What follows is a table of 11 crystals that contain phosphorus together with their estimated Vickers hardness, longitudinal speed of sound and transverse speed of sound, each value calculated with LDA in the unnamed code.

```
crystal           estimated Vickers hardness (GPa)  longitudinal speed of sound (km/s)  transverse speed of sound (km/s)
In4As3P (P-43m)                               4.28                               4.244                             2.259
In4SbP3 (P-43m)                               4.41                               4.417                             2.365
GaIn3SbP3 (R3m)                               4.80                               4.583                             2.484
Ga3InSbP3 (R3m)                               6.15                               5.097                             2.877
In4PN3 (P-43m)                                6.63                               5.246                             2.613
AlGa4In3P8 (R3m)                              6.63                               5.680                             3.184
Al2AsP (P3m1)                                 6.66                               6.710                             3.750
Al2AsP (R3m)                                  6.67                               6.712                             3.752
Ga2AsP (P3m1)                                 7.64                               5.516                             3.212
Ga2BP3 (Cc)                                  11.58                               7.202                             4.319
Al4PN3 (P-43m)                               12.97                               9.536                             5.309
```

Looking at the longitudinal speed of sound column, Al4PN3 stands at the top with 9.536 km/s, whereas In4As3P, at 4.244 km/s, has the lowest longitudinal speed of sound of the table. The two properties tend to move together: where the transverse speed of sound is higher, the longitudinal speed of sound is usually higher too.

One exception is Ga3InSbP3 compared with In4PN3. Although the transverse speed of sound of Ga3InSbP3 is higher, at 2.877 km/s against 2.613 km/s, its longitudinal speed of sound of 5.097 km/s is lower than the 5.246 km/s of In4PN3. Averaged over the 6 crystals that contain indium, the longitudinal speed of sound is 4.878 km/s. For the rest of the table the mean is 7.135 km/s.

Some of these crystals exist only on paper, and calculations like these cannot show whether all of them can be made.